This table contains 9 crystals that contain arsenic with their mean nearest-neighbour distance and elastic constant C13, calculated with PET-OMat-S in UPET.

```
crystal       structure  mean nearest-neighbour distance (Å)  C13 (GPa)
KMgAs            P4/nmm                                 2.99      14.51
NaMgAs           P4/nmm                                 2.80      18.60
LaZnAuAs2          P3m1                                 2.69      26.36
Al3Ga2Sb3As2        R3m                                 2.58      26.13
Zr4As4C          I4/mmm                                 2.53      55.48
Al2AgAsSe2        I-4m2                                 2.49      44.56
Al2GaBSbAs5         R3m                                 2.40      32.97
Al2CuAsS2         I-4m2                                 2.34      58.43
AuAsO2             R-3m                                 2.10     100.97
```

- A higher elastic constant C13 mostly goes with a smaller mean nearest-neighbour distance.
- Zr4As4C departs from the tendency relative to Al2GaBSbAs5: elastic constant C13 55.48 GPa against 32.97 GPa, mean nearest-neighbour distance 2.53 Å against 2.40 Å. Its mean nearest-neighbour distance is thus larger although its elastic constant C13 is higher.
- Among the crystals listed, elastic constant C13 is highest for AuAsO2 and lowest for KMgAs, with 100.97 GPa and 14.51 GPa respectively.

Calculations like these do not establish that every listed crystal can be made. Some are known only on paper.